# Computed mean nearest-neighbour distance, density and formation energy for crystals that contain iron

This memo reports the mean nearest-neighbour distance, density and formation energy of 10 crystals that contain iron. All values were calculated with PET-OMat-S using UPET 0.3.1.

| crystal | structure | mean nearest-neighbour distance (Å) | density (g/cm³) | formation energy (eV/atom) |
|---|---|---|---|---|
| Fe2SeS | C222 | 2.21 | 5.17 | -0.175 |
| GaFe2P | P2_1 | 2.25 | 7.49 | -0.285 |
| Fe2As | P4/nmm | 2.44 | 7.73 | -0.070 |
| MnFe4Co2Pt | P4/mmm | 2.46 | 10.09 | -0.005 |
| Fe3Ni | C2/m | 2.48 | 8.14 | 0.050 |
| FeNi | C2 | 2.48 | 8.46 | -0.014 |
| FeNi3 | P4/mmm | 2.48 | 8.78 | -0.036 |
| AlFe2Sn | R-3m | 2.52 | 7.89 | 0.003 |
| MnAl2FePt4 | R-3m | 2.65 | 13.35 | -0.615 |
| Fe2NiPd5 | I4/mmm | 2.70 | 10.34 | -0.081 |

The largest mean nearest-neighbour distance in the table belongs to Fe2NiPd5 (2.70 Å). The smallest belongs to Fe2SeS (2.21 Å). In general, crystals with a higher density also have a larger mean nearest-neighbour distance, although the relation is not strict. One exception is MnFe4Co2Pt, compared with AlFe2Sn. Although the density of MnFe4Co2Pt is higher (10.09 g/cm³ against 7.89 g/cm³), its mean nearest-neighbour distance (2.46 Å) is smaller than that of AlFe2Sn (2.52 Å).